Distance to the site's neighbours and change in volume per atom of point defects in crystals that contain titanium

Calculations with PET-OMat-S, carried out in UPET 0.3.1, yielded the distance to the site's neighbours and change in volume per atom of the 9 point defects in crystals that contain titanium shown in the table.

| crystal | crystal structure | defect | mean distance to neighbours (Å) | change in volume (%) |
|---|---|---|---|---|
| HfTi5N6 | P2/m | 20% Pb | 2.4896 | 13.0 |
| TiTa2Nb3N6 | P3m1 | 4.17% Cl | 2.3512 | 1.8 |
| HfTi3 | P4/mmm | Ta-doped, cell of 32 atoms | 2.9819 | -0.7 |
| Ti2Co3Rh3 | P-4m2 | 16.7% Ni | 2.6070 | 0.1 |
| Hf2TiCN2 | P3m1 | S-doped, cell of 24 atoms | 2.4192 | 3.4 |
| HfTiSi2 | P2_1/m | 25% Sc, −0.8% biaxial strain in the (001) plane | 2.7075 | 0.4 |
| Ti3Al | P6_3/mmc | Si-doped, cell of 24 atoms | 2.8107 | -1.2 |
| BaSrTi2O6 | Amm2 | 8.33% P | 2.4214 | 8.9 |
| Ti5Ni4P4 | I4/m | Co-doped, cell of 26 atoms | 2.5696 | -0.1 |

With 2.9819 Å, the distance to the site's neighbours of Ta-doped HfTi3 is the largest in the table. That of TiTa2Nb3N6 with 4.17% Cl, 2.3512 Å, is the smallest. A larger change in volume per atom is in general accompanied by a smaller distance to the site's neighbours. An exception is formed by HfTi5N6 with 20% Pb and TiTa2Nb3N6 with 4.17% Cl: HfTi5N6 with 20% Pb has the larger change in volume per atom (13.0 % against 1.8 %), yet its distance to the site's neighbours is larger (2.4896 Å against 2.3512 Å). Averaged over the 3 crystals that contain nitrogen, the distance to the site's neighbours is 2.4200 Å, compared with 2.6830 Å for the rest of the table.